The table below gives the minimum direct gap, density and volume per atom of 9 crystals of space group I4_1/a, all calculated with HSE06 in the unnamed plane-wave code.

| crystal | minimum direct gap (eV) | density (g/cm³) | volume per atom (Å³) |
|---|---|---|---|
| HfGeO4 | 6.39 | 8.5 | 10.309 |
| ScVO4 | 4.12 | 4.3 | 10.379 |
| ScNbO4 | 5.32 | 5.1 | 10.867 |
| LuNbO4 | 5.58 | 7.7 | 11.934 |
| BiVO4 | 3.49 | 7.1 | 12.656 |
| LuBiO4 | 2.53 | 9.7 | 12.726 |
| CaMoO4 | 5.07 | 4.2 | 13.112 |
| NbBiO4 | 4.36 | 7.6 | 13.353 |
| LaNbO4 | 5.94 | 5.8 | 14.104 |

Sorting by minimum direct gap does not sort the volume per atom in any recognizable way.